For 7 crystals of space group Cm, the minimum direct gap, effective electron mass and effective hole mass given here were obtained from TPSS calculations carried out with VASP. The crystal structures used here had been relaxed beforehand with PBEsol. The mean atomic mass is fixed by the formula of each crystal and is therefore not a calculated quantity.

| crystal | minimum direct gap (eV) | electron mass (mₑ) | mean atomic mass (u) | hole mass (mₑ) |
|---|---|---|---|---|
| GaAlAs2 | 1.3 | 0.084 | 61.6 | 0.177 |
| Ge3SnS4 | 0.9 | 0.193 | 58.1 | 0.241 |
| Cd3SeS2 | 1.1 | 0.121 | 80.1 | 0.326 |
| AlGaB2N4 | 3.9 | 0.607 | 21.8 | 0.673 |
| LaSb3O8 | 2.4 | 1.401 | 52.7 | 2.126 |
| Mg2SiGeO6 | 3.6 | 0.401 | 24.5 | 2.774 |
| LaBi3O8 | 1.3 | 1.993 | 74.5 | 2.809 |

The effective hole mass and the effective electron mass tend to rise together: where the effective hole mass is larger, the effective electron mass is mostly larger too. The tendency does not hold for every pair. Cd3SeS2 has the larger effective hole mass (0.326 mₑ against 0.241 mₑ for Ge3SnS4), yet its effective electron mass of 0.121 mₑ is smaller than that of Ge3SnS4, at 0.193 mₑ.

The effective electron mass ranges from 0.084 mₑ for GaAlAs2 up to 1.993 mₑ for LaBi3O8. Mg2SiGeO6 and LaBi3O8 nearly match in effective hole mass, at 2.774 mₑ and 2.809 mₑ, but not in effective electron mass, where they give 0.401 mₑ and 1.993 mₑ. The 3 crystals that contain oxygen have a mean effective electron mass of 1.265 mₑ, while the remaining ones average 0.251 mₑ.